Crystals that contain chromium, calculated maximum atomic spin moments

The table lists the maximum atomic spin moments of 14 crystals that contain chromium, calculated with PBE in SIESTA. The crystal structures had been relaxed beforehand with PBEsol. Unlike the other columns, the mean atomic mass follows directly from the formula.

| crystal | mean atomic mass (u) | max. spin moment of an atom (μB) |
|---|---|---|
| KNaCr2F8 (Immm) | 26.51 | 2.8 |
| CrO2 (P4_2/mnm) | 28.00 | 2.1 |
| LiCrS2 (C2/m) | 30.76 | 2.6 |
| Cr4AlCuS8 (F-43m) | 39.64 | 3.0 |
| MnCr4FeS8 (F-43m) | 41.09 | 4.2 |
| KCrAs2S7 (C2) | 42.31 | 2.8 |
| CrFeCo6Si8 (R3) | 42.88 | 0.7 |
| Cs3VCr2F12 (Amm2) | 43.42 | 2.8 |
| CrWO4 (P-42_1m) | 49.97 | 1.6 |
| Nb2Cr3WN6 (Cmmm) | 50.81 | 2.6 |
| CsCrCl3 (C2/m) | 58.25 | 3.8 |
| CrPtO2 (C2/m) | 69.77 | 2.6 |
| Ta2CrN3 (P-6) | 75.99 | 1.5 |
| Cr5FeTe3Se3 (P3m1) | 77.96 | 3.7 |

The maximum atomic spin moment and the mean atomic mass show no clear relation in this table. MnCr4FeS8 shows the largest maximum atomic spin moment, 4.2 μB, while CrFeCo6Si8 shows the smallest maximum atomic spin moment, 0.7 μB.